### Calculated densities of states near the Fermi level across crystals that contain palladium

The table lists the densities of states near the Fermi level of 18 crystals that contain palladium, which we calculate with WC in FLEUR MaX-R8.1. Before these calculations, we relax the crystal structures with PBEsol. The formula alone fixes the mean atomic mass, so the calculations do not affect it.

```
crystal             DOS within 0.2 eV of the Fermi level (states/eV per atom)  mean atomic mass (u)
Pd5PtSi3 (Amm2)                                                          0.19                  90.2
PdSi (Pnma)                                                              0.24                  67.3
Cu3Pd3Sn2 (P-6m2)                                                        0.41                  93.4
Al3InPd2 (Fmm2)                                                          0.41                  68.1
CuAuPd4Sn2 (Amm2)                                                        0.41                 115.5
CoPd2PtSi4 (Pm)                                                          0.28                  72.4
Li3Pd (Cu3Au type)                                                       0.33                  31.8
MnFe2Pd5Pt2 (P4mm)                                                       1.00                 108.9
ZrPdSi2 (Pmc2_1)                                                         0.51                  63.5
Cu3AgPd2Sn2 (R3m)                                                        0.33                  93.6
Eu2AlPd2 (Fdd2)                                                          1.59                 108.7
In4Pd (C2/m)                                                             0.37                 113.1
Ti4Pd3Ir (P4/mmm)                                                        1.30                  87.9
PdPtSn8 (C222)                                                           0.35                 125.1
MnFePd6 (P4/mmm)                                                         0.73                  93.7
Co2NiPd (P2_1/m)                                                         1.10                  70.7
Co3Pd3Pt2 (P4mm)                                                         1.04                 110.8
Ni3PdSn4 (Pm)                                                            0.29                  94.7
```

We find no clear link between the density of states near the Fermi level and the mean atomic mass in this set. The 4 crystals that contain silicon have a mean density of states near the Fermi level of 0.30 states/eV per atom, the others one of 0.69 states/eV per atom.